Work function, surface energy and band gap of films that contain tellurium

Calculated work function, surface energy and band gap of 10 films that contain tellurium (PBEsol, VASP 6.6.1).

```
crystal          crystal structure    film  work function (eV)  surface energy (J/m²)  band gap (eV)
In4Te3(10-11)                 R-3m   7.4 Å                4.18                   0.38          0.000
SnTeSe(11-20)                 P3m1  10.3 Å                4.83                   0.38          0.000
Bi4Te2Se(11-20)               R-3m   8.8 Å                4.06                   0.50          0.000
CrTe(11-20)              NiAs type   6.0 Å                4.31                   0.71          0.000
LaSbTe(100)                 P4/nmm  10.9 Å                4.34                   0.93          0.000
PdPtTe4(010)                  C2/m   8.1 Å                4.79                   0.82          0.000
CrFeTe2(11-20)               P-3m1   6.0 Å                4.43                   0.95          0.000
TiAsTe(100)                   Immm   3.5 Å                4.50                   0.87          0.000
ZrInAgTe3(010)              P2_1/m  10.2 Å                4.70                   0.45          0.000
CrPtTe2(11-20)               P-3m1   4.2 Å                4.47                   0.31          0.000
```

Here the surface energy says little about the work function. The highest surface energy belongs to CrFeTe2(11-20), at 0.95 J/m². The lowest surface energy belongs to CrPtTe2(11-20), at 0.31 J/m².